Listed here are 11 point defects in crystals that contain magnesium with their change in volume per atom and substitution energy. All values were calculated with MACE-MPA-0+D3(BJ) in MACE.

| crystal | crystal structure | defect | change in volume (%) | substitution energy (eV) |
|---|---|---|---|---|
| MgZnAl4O8 | F-43m | Pb-doped, cell of 28 atoms | 5.86 | 7.7 |
| MgZnO2 | P4/mmm | Sb-doped, +3% biaxial strain in the (001) plane, cell of 32 atoms | 2.86 | 3.4 |
| MgTiO3 | C2/m | P-doped, cell of 30 atoms | 2.28 | 6.8 |
| MgCl2 | CdI2 type | Se-doped, +1% biaxial strain in the (0001) plane, cell of 54 atoms | 2.05 | 2.8 |
| MgZnCl4 | C2/m | In-doped, +1.6% biaxial strain in the (100) plane, cell of 36 atoms | 1.78 | 2.9 |
| Mg4GeSnO8 | P3m1 | Li-doped, cell of 28 atoms | 1.73 | 3.3 |
| MgZn7O8 | Amm2 | Ag-doped, cell of 32 atoms | 1.69 | 3.4 |
| Mg2GaCuSe4 | I-42m | I-doped, cell of 40 atoms | 1.28 | 0.6 |
| MgGeP2 | Pna2_1 | Ga-doped, cell of 32 atoms | 0.75 | −0.4 |
| MgCdCl4 | C2/m | Li-doped, cell of 36 atoms | −0.66 | −0.9 |
| MgSe2O5 | Pbcn | S-doped, cell of 32 atoms | −0.82 | −1.0 |

At 5.86 %, the change in volume per atom of Pb-doped MgZnAl4O8 is the largest in the table, while S-doped MgSe2O5 has the smallest, −0.82 %. In general, a higher substitution energy goes with a larger change in volume per atom in this table, though not in every case. Compared with Se-doped MgCl2, Ag-doped MgZn7O8 has the higher substitution energy (3.4 eV against 2.8 eV), but its change in volume per atom, 1.69 %, is smaller than the 2.05 % of Se-doped MgCl2. Averaged over the 4 crystals that contain zinc, the change in volume per atom is 3.05 %, compared with 0.94 % for the rest.